Listed are 12 crystals of two elements with their degree of spin polarisation near the Fermi level and density of states near the Fermi level, all computed at the MS-B86bl level in VASP 6.6.1.

| crystal | degree of spin polarisation (%) | DOS within 0.2 eV of the Fermi level (states/eV per atom) |
|---|---|---|
| VCo (CsCl type) | 63 | 0.59 |
| TiCu7 (Fm-3m) | 57 | 0.67 |
| AlFe3 (Fm-3m) | 56 | 1.05 |
| TaFe3 (Cu3Au type) | 39 | 0.62 |
| Ti3Cu4 (I4/mmm) | 6 | 0.40 |
| V2O3 (R-3c) | 100 | 0.35 |
| NiAu (R-3m) | 62 | 0.78 |
| Fe3Pt (Cu3Au type) | 71 | 1.04 |
| Co3Pt (Cu3Au type) | 62 | 0.69 |
| Fe3Mo (Cu3Au type) | 31 | 0.66 |
| CoSi (CsCl type) | 65 | 0.55 |
| MnCo (CsCl type) | 82 | 0.74 |

In this table, the density of states near the Fermi level does not follow the degree of spin polarisation near the Fermi level in any clear way.